### Density of states near the Fermi level and mean nearest-neighbour distance of crystals that contain titanium

Listed below are 14 crystals that contain titanium together with their density of states near the Fermi level and mean nearest-neighbour distance. The values come from rev-vdW-DF2 calculations performed in VASP 6.6.1.

```
crystal    structure  DOS within 0.2 eV of the Fermi level (states/eV per atom)  mean nearest-neighbour distance (Å)
Ti2Pd         I4/mmm                                                       0.65                                2.728
TiMnS2Br2       Pmm2                                                       0.62                                2.472
TiClO           Pmmn                                                       0.53                                2.140
TiS2            R-3m                                                       0.16                                2.419
ZrTiTe4         P2/m                                                       0.38                                2.810
TiPtTeSe3         Pm                                                       0.21                                2.523
TiMoTe4        P-6m2                                                       0.34                                2.756
TiAl3           Pmmm                                                       0.54                                2.716
TiPS3           C2/m                                                       0.59                                2.157
TiBeTeC          R3m                                                       0.69                                2.042
TiGeSnC          R3m                                                       0.63                                2.242
Ti2CO2        I4/mmm                                                       0.14                                2.050
TiH2        fluorite                                                       0.59                                1.908
TiPtSe4         P2/m                                                       0.34                                2.550
```

Within this table, knowing the mean nearest-neighbour distance of a crystal gives little indication of its density of states near the Fermi level. Among the crystals listed, ZrTiTe4 has the largest mean nearest-neighbour distance, at 2.810 Å, while TiH2 has the smallest, at 1.908 Å. For Ti2Pd the mean nearest-neighbour distance is 2.728 Å and the density of states near the Fermi level 0.65 states/eV per atom. For TiMoTe4 the values are 2.756 Å and 0.34 states/eV per atom, so only the density of states near the Fermi level differs appreciably.